The values below are calculated, not measured. They give the maximum gap near the Fermi level and change in volume per atom of 9 point defects in crystals that contain magnesium, from PBE+D3 runs in SIESTA.

| crystal | crystal structure | defect | max. gap near the Fermi level (eV) | change in volume (%) |
|---|---|---|---|---|
| MgZnO2 | Cm | 11.1% La, −2% biaxial strain in the (10-10) plane | 1.613 | 3.243 |
| Mg6ZnSnO8 | C2/m | 16.7% Al | 1.438 | 1.290 |
| Mg2Zn3O5 | R3m | 6.67% N | 1.014 | 0.043 |
| MgZn5O6 | P3m1 | 5.56% N | 1.097 | 0.593 |
| MgZn4O5 | I-4m2 | 20% Cl | 1.224 | 17.531 |
| MgCdI2Br2 | Pmm2 | 12.5% Te | 1.648 | 1.201 |
| MgZn3O4 | I-42m | Ga-doped, cell of 32 atoms | 1.255 | 1.157 |
| Mg2Hg2SeS3 | P3m1 | 12.5% Al | 0.930 | -0.603 |
| MgSiN2 | R-3m | Au-doped, cell of 28 atoms | 2.408 | 4.196 |

Of all crystals here, MgZn4O5 with 20% Cl has the largest change in volume per atom. Its value is 17.531 %. The smallest change in volume per atom belongs to Mg2Hg2SeS3 with 12.5% Al, with -0.603 %. As a rule, the maximum gap near the Fermi level is larger where the change in volume per atom is larger. The rule does not always hold. MgCdI2Br2 with 12.5% Te and MgZn4O5 with 20% Cl are a counterexample. With 17.531 % against 1.201 %, MgZn4O5 with 20% Cl has the larger change in volume per atom. But its maximum gap near the Fermi level is smaller: 1.224 eV, against 1.648 eV for MgCdI2Br2 with 12.5% Te.